Calculated lattice parameter a and density of crystals of the CsCl type

Calculated lattice parameter a and density (method PBE0, code VASP) are tabulated for 7 crystals of the CsCl type. No calculation is involved in the mean atomic mass. It is fixed by the formula.

```
crystal	mean atomic mass (u)	a (Å)	density (g/cm³)
HfGe	125.6	3.35	11.11
MoSe	87.5	3.10	9.74
AlRu	64.0	2.98	8.07
SnO	67.4	3.09	7.56
ZnO	40.7	2.65	7.26
MnSi	41.5	2.76	6.57
BAs	42.9	2.87	6.01
```

In the table, ZnO has the smallest lattice parameter a, 2.65 Å, and HfGe the largest, 3.35 Å. Lattice parameter a and mean atomic mass put the crystals in the same order throughout.